# Computed volume per atom and elastic constant C13 of crystals of space group I4/mmm that contain indium

Calculations with PBEsol in the unnamed code gave the volume per atom and elastic constant C13 of 20 crystals of space group I4/mmm that contain indium, which are listed in the table.

```
crystal     volume per atom (Å³)  C13 (GPa)
Al3InN4                      9.5     159.54
InPd3                       15.6     158.44
Ga3InN4                     10.3     154.85
InNi2Cu                     12.8     148.25
InCuPd2                     14.9     147.59
InCuAu2                     16.6     137.06
Nb8In                       17.9     134.24
YIn4N5                      13.0     121.18
YSc2InN4                    12.4     120.83
InCuAg2                     16.4     101.70
Y3InN4                      14.0     101.39
V2In                        15.5      94.33
Ba3In2O5F2                  16.5      64.81
InAuSn                      22.6      61.50
Ba3In2O6                    17.1      60.16
InNiSn                      19.1      49.66
YSc2InP4                    20.0      46.90
InAu4Sn2Sb                  22.5      45.91
YSc2InAs4                   21.8      39.18
La4InTe3                    33.0      11.63
```

- The highest elastic constant C13 in the table belonged to Al3InN4 (159.54 GPa), the lowest to La4InTe3 (11.63 GPa).
- A larger volume per atom tended to go with a lower elastic constant C13 in this table.
- An example that did not follow was InPd3 against YSc2InN4. The volume per atom was 15.6 Å³ for InPd3 and 12.4 Å³ for YSc2InN4, yet the elastic constant C13 of InPd3 (158.44 GPa) was higher than that of YSc2InN4 (120.83 GPa).
- Along YSc2InN4 120.83 GPa, YSc2InP4 46.90 GPa, YSc2InAs4 39.18 GPa, one element moved down its group while the others stayed the same, and each step lowered the elastic constant C13.
- With almost equal volumes per atom, 15.6 Å³ for InPd3 and 15.5 Å³ for V2In, the two crystals still differed clearly in elastic constant C13: 158.44 GPa against 94.33 GPa.
- The 3 crystals that contain tin averaged 52.36 GPa in elastic constant C13, while all other crystals averaged 106.00 GPa.